## Densities of states near the Fermi level for a set of crystals of space group Cm

Calculations with r2SCAN in the unnamed code were carried out for 8 crystals of space group Cm. The table gives the resulting densities of states near the Fermi level. The geometries were not relaxed in these calculations but taken from an earlier relaxation with PBE+D3(BJ). The mean atomic mass listed in the table is not a calculated result. It follows directly from the chemical formula.

```json
[
  {"crystal": "NbVSnS6", "DOS within 0.2 eV of the Fermi level (states/eV per atom)": 0.28, "mean atomic mass (u)": 51},
  {"crystal": "NbMoS4", "DOS within 0.2 eV of the Fermi level (states/eV per atom)": 0.45, "mean atomic mass (u)": 53},
  {"crystal": "TiNbSnSe6", "DOS within 0.2 eV of the Fermi level (states/eV per atom)": 0.30, "mean atomic mass (u)": 81},
  {"crystal": "Ta2PdSe3S3", "DOS within 0.2 eV of the Fermi level (states/eV per atom)": 0.13, "mean atomic mass (u)": 89},
  {"crystal": "ReMoSe4", "DOS within 0.2 eV of the Fermi level (states/eV per atom)": 0.39, "mean atomic mass (u)": 100},
  {"crystal": "TiPtTeSe3", "DOS within 0.2 eV of the Fermi level (states/eV per atom)": 0.22, "mean atomic mass (u)": 101},
  {"crystal": "ReWSe4", "DOS within 0.2 eV of the Fermi level (states/eV per atom)": 0.37, "mean atomic mass (u)": 114},
  {"crystal": "NbWTe4", "DOS within 0.2 eV of the Fermi level (states/eV per atom)": 0.45, "mean atomic mass (u)": 131}
]
```

The mean density of states near the Fermi level is 0.28 states/eV per atom among the 5 crystals that contain selenium and 0.39 states/eV per atom among those that do not. Comparing the density of states near the Fermi level with the mean atomic mass across the table reveals no clear pattern.